Table of formation energy, Fermi velocity and volume per atom for crystals that contain phosphorus

Here are 7 crystals that contain phosphorus with their formation energy, Fermi velocity and volume per atom. The values were calculated with MS2, using GPAW. Only the mean atomic mass is not a calculated value here. It is taken from the formula of each crystal.

<table>
<tr><th>crystal</th><th>structure</th><th>formation energy (eV/atom)</th><th>mean Fermi velocity (×10⁵ m/s)</th><th>mean atomic mass (u)</th><th>volume per atom (Å³)</th></tr>
<tr><td>GaP</td><td>WC type</td><td>0.1451</td><td>11.4</td><td>50.35</td><td>17.424</td></tr>
<tr><td>GaP</td><td>NiAs type</td><td>0.0365</td><td>6.8</td><td>50.35</td><td>16.941</td></tr>
<tr><td>GaP</td><td>rock salt</td><td>0.0125</td><td>8.0</td><td>50.35</td><td>16.810</td></tr>
<tr><td>MoP</td><td>NiAs type</td><td>−0.5442</td><td>5.9</td><td>63.46</td><td>14.388</td></tr>
<tr><td>MoP</td><td>WC type</td><td>−0.5886</td><td>6.2</td><td>63.46</td><td>14.370</td></tr>
<tr><td>BP</td><td>WC type</td><td>1.0138</td><td>14.9</td><td>20.89</td><td>10.203</td></tr>
<tr><td>BP</td><td>NiAs type</td><td>0.8944</td><td>10.9</td><td>20.89</td><td>10.121</td></tr>
</table>

The Fermi velocity ranges from 5.9 ×10⁵ m/s for MoP (NiAs type) up to 14.9 ×10⁵ m/s for BP (WC type). As a rough guide, the crystals whose formation energy is higher are mostly also the ones whose Fermi velocity is higher. An example that does not fit is GaP (NiAs type), whose formation energy of 0.0365 eV/atom is higher than the 0.0125 eV/atom of GaP (rock salt), while its Fermi velocity, at 6.8 ×10⁵ m/s, is lower than the 8.0 ×10⁵ m/s of GaP (rock salt).